## Calculated formation energy, mean nearest-neighbour distance, density and elastic constant C11 of crystals of space group P3m1

Calculations with PBE+D3(BJ) in VASP 6.6.1 gave the formation energy, mean nearest-neighbour distance, density and elastic constant C11 listed here for 10 crystals of space group P3m1.

| crystal | formation energy (eV/atom) | mean nearest-neighbour distance (Å) | density (g/cm³) | C11 (GPa) |
|---|---|---|---|---|
| Sr2I3Br | −2.10 | 3.2064 | 4.150 | 25.2 |
| NaInBr4 | −1.00 | 2.8763 | 4.587 | 37.0 |
| Ag4I3Cl | −0.39 | 2.7815 | 5.997 | 31.5 |
| In4TeSe2S | −0.43 | 2.6810 | 5.362 | 59.5 |
| In4TeSeS2 | −0.45 | 2.6504 | 5.214 | 62.1 |
| Hf2Se3S | −1.43 | 2.6224 | 7.367 | 127.6 |
| Zr2HfSeS5 | −1.62 | 2.5636 | 5.003 | 136.5 |
| TiAsCl | −0.91 | 2.5004 | 4.294 | 105.0 |
| W2Mo2TeS7 | −0.86 | 2.4324 | 6.972 | 230.5 |
| Zn2BrN | −0.22 | 2.0914 | 5.258 | 133.4 |

At 230.5 GPa, the elastic constant C11 of W2Mo2TeS7 is the highest in the table. The lowest is that of Sr2I3Br, at 25.2 GPa. Crystals with a larger mean nearest-neighbour distance mostly have a lower elastic constant C11. NaInBr4 and Ag4I3Cl go against this tendency. The mean nearest-neighbour distance of NaInBr4 is larger (2.8763 Å against 2.7815 Å), yet its elastic constant C11 is higher: 37.0 GPa against 31.5 GPa. The 3 crystals that contain indium have a mean elastic constant C11 of 52.9 GPa, the others one of 112.8 GPa.